## Mean nearest-neighbour distance and density of crystals of three elements

We calculated the mean nearest-neighbour distance and density of 19 crystals of three elements with PBEsol. The runs were done in GPAW. The table shows the results. The mean atomic mass comes from the formula, not from the calculations.

```
crystal           structure  mean nearest-neighbour distance (Å)  mean atomic mass (u)  density (g/cm³)
Hf3Zn2Au              P-3m1                                2.839                 143.9            13.23
NiIrSi                P-62m                                2.304                  93.0            12.77
Al6Pt6W                  Cm                                2.523                 116.6            12.17
Lu3AlN                Pm-3m                                2.480                 113.2             9.78
HfIn2N3                Immm                                2.274                  75.0             9.62
Al2NiPt                P2_1                                2.460                  76.9             9.56
MgOsO3                  R-3                                1.980                  52.5             8.53
InCuSn                 I4mm                                2.820                  99.0             8.19
MgPb7S8                P2/m                                2.831                 108.2             7.29
MnTlF3     cubic perovskite                                2.292                  63.3             6.92
AlGaBi2                P3m1                                2.739                 128.7             6.73
NiPtF6                  R-3                                1.955                  46.0             6.47
SrCuGe3                Fmm2                                2.616                  73.8             6.25
NbAl5Ni4             P4/mmm                                2.513                  46.3             6.06
Zr4Si5Ge3                Cm                                2.592                  60.3             5.94
Zr3GeO8                P2/m                                2.004                  39.5             5.53
LaLuB12               Fm-3m                                1.827                  31.7             5.36
TiNbO4                I-4m2                                1.986                  34.1             4.68
WSiO4                 F-43m                                1.672                  46.0             3.44
```

The density is highest for Hf3Zn2Au (13.23 g/cm³) and lowest for WSiO4 (3.44 g/cm³). Crystals with a higher density mostly have a higher mean atomic mass. Compare HfIn2N3 and AlGaBi2. HfIn2N3 has a higher density, 9.62 g/cm³ against 6.73 g/cm³. Yet its mean atomic mass is lower, 75.0 u against 128.7 u. AlGaBi2 is less dense than HfIn2N3 because its atoms take up more room. The volumes per atom are 31.8 Å³ and 13.0 Å³. This outweighs the heavier atoms of AlGaBi2. The mean density is 5.54 g/cm³ for the crystals that contain oxygen. There are 4 of them. The mean for all other crystals is 8.42 g/cm³.